A table of band gap, density and lattice parameter a for crystals of space group Pm-3m that contain fluorine

The table below collects the band gap, density and lattice parameter a for 7 crystals of space group Pm-3m that contain fluorine, computed with optB88-vdW in CP2K. Unlike the other columns, the mean atomic mass follows from the formula alone.

```
crystal  band gap (eV)  density (g/cm³)   a (Å)  mean atomic mass (u)
Na4Cl3F           5.07             2.21  5.4633                    27
KLi3F4            6.02             2.26  4.6409                    17
K3LiF4            5.73             2.41  5.1651                    25
Na4ClF3           5.63             2.44  5.0054                    23
CsLi3F4           3.53             2.73  5.1866                    29
Li3AgF4           0.95             3.63  4.5427                    26
Cs3LiF4           4.20             3.96  5.8690                    60
```

- Nothing in the table has a lattice parameter a above that of Cs3LiF4, 5.8690 Å, or below that of Li3AgF4, 4.5427 Å.
- Broadly, crystals with a larger lattice parameter a also have a higher mean atomic mass, though not every pair follows this.
- Not every pair fits. With 5.0054 Å, Na4ClF3 has a larger lattice parameter a than Li3AgF4 (4.5427 Å), and still its mean atomic mass of 23 u is lower than that of Li3AgF4, 26 u.